**Crystals that contain gallium: shear modulus, volume per atom and transverse speed of sound**

The table below lists the shear modulus, volume per atom and transverse speed of sound of 16 crystals that contain gallium, calculated with PET-OMat-S in UPET.

| crystal | structure | shear modulus (GPa) | volume per atom (Å³) | transverse speed of sound (km/s) |
|---|---|---|---|---|
| GaInCd4Ag2Se8 | Amm2 | 15.48 | 28.628 | 1.7 |
| Li2Ga2TeSe3 | Fmm2 | 17.27 | 25.260 | 2.0 |
| TaGaCd2P4 | Pmm2 | 17.89 | 24.054 | 1.9 |
| Ga5In3Sb8 | I-4m2 | 22.31 | 32.437 | 2.0 |
| AlGaInSb3 | Cc | 23.75 | 32.097 | 2.2 |
| Ga12W | Im-3 | 24.38 | 17.717 | 1.8 |
| Ga3InSb3As | Cm | 26.09 | 29.891 | 2.2 |
| GaIn4P5 | R3m | 32.99 | 25.334 | 2.7 |
| ScGa3 | Cu3Au type | 34.97 | 17.532 | 2.4 |
| AlGa2As2P | I-4m2 | 41.19 | 22.703 | 3.1 |
| Li2AlGaGe2 | F-43m | 47.56 | 18.247 | 3.5 |
| LuGaIn2O6 | P-6m2 | 55.77 | 13.194 | 2.8 |
| AlGaAu2O4 | R-3m | 63.88 | 11.985 | 2.6 |
| Sc3Al3GaIn4BN12 | P3 | 67.89 | 12.873 | 3.7 |
| GaNi9Ge2 | P-3m1 | 83.82 | 11.373 | 3.0 |
| AlGa2B3N6 | P31m | 124.29 | 8.651 | 5.2 |

The shear modulus and the volume per atom tend to move in opposite directions: a higher shear modulus usually comes with a smaller volume per atom. For Ga3InSb3As (shear modulus 26.09 GPa, volume per atom 29.891 Å³) and TaGaCd2P4 (shear modulus 17.89 GPa, volume per atom 24.054 Å³), the tendency fails: the higher shear modulus belongs to Ga3InSb3As, yet its volume per atom is larger.